**Calculated values: formation energy, volume per atom and maximum atomic spin moment of crystals that contain fluorine**

For 10 crystals that contain fluorine, the formation energy, volume per atom and maximum atomic spin moment given below were calculated with PBE+U using VASP. Unlike the other columns, the mean atomic mass derives from the formula rather than from the calculations. Calculations of this kind do not establish whether all of these crystals can be synthesized, and some of them exist only as theoretical structures.

\begin{tabular}{lrrrrr}
\hline
crystal & structure & formation energy (eV/atom) & volume per atom (Å³) & max. spin moment of an atom (μB) & mean atomic mass (u) \\
\hline
Cs2RbFe3F9 & R-3m & -2.764 & 17.6 & 3.8 & 45.99 \\
Ba2Sr2Co3F14 & P-62m & -3.399 & 15.1 & 2.8 & 42.51 \\
BaMnF6 & Cmme & -2.965 & 14.8 & 3.5 & 38.28 \\
VMnAg2F7 & Imma & -2.433 & 14.8 & 4.7 & 41.33 \\
NaTiV2F11 & C2/m & -3.309 & 13.4 & 1.9 & 25.45 \\
LiCrAg2F6 & P2\_1/c & -2.364 & 12.6 & 2.9 & 38.87 \\
V2FeO3F6 & C2 & -2.579 & 13.3 & 4.4 & 26.64 \\
NaCo4F13 & I-4 & -2.171 & 11.7 & 3.2 & 28.09 \\
AlCoAg2F7 & Imma & -2.509 & 13.3 & 2.8 & 39.51 \\
HfVF7 & P2\_1 & -3.696 & 14.7 & 1.9 & 40.27 \\
\hline
\end{tabular}

Of all entries, the largest volume per atom belongs to Cs2RbFe3F9 (17.6 Å³) and the smallest volume per atom to NaCo4F13 (11.7 Å³). The mean atomic mass and the volume per atom tend to rise together in this table. Take LiCrAg2F6 and NaTiV2F11. The mean atomic mass of LiCrAg2F6 is higher, 38.87 u against 25.45 u, but its volume per atom, 12.6 Å³, is smaller than that of NaTiV2F11, 13.4 Å³.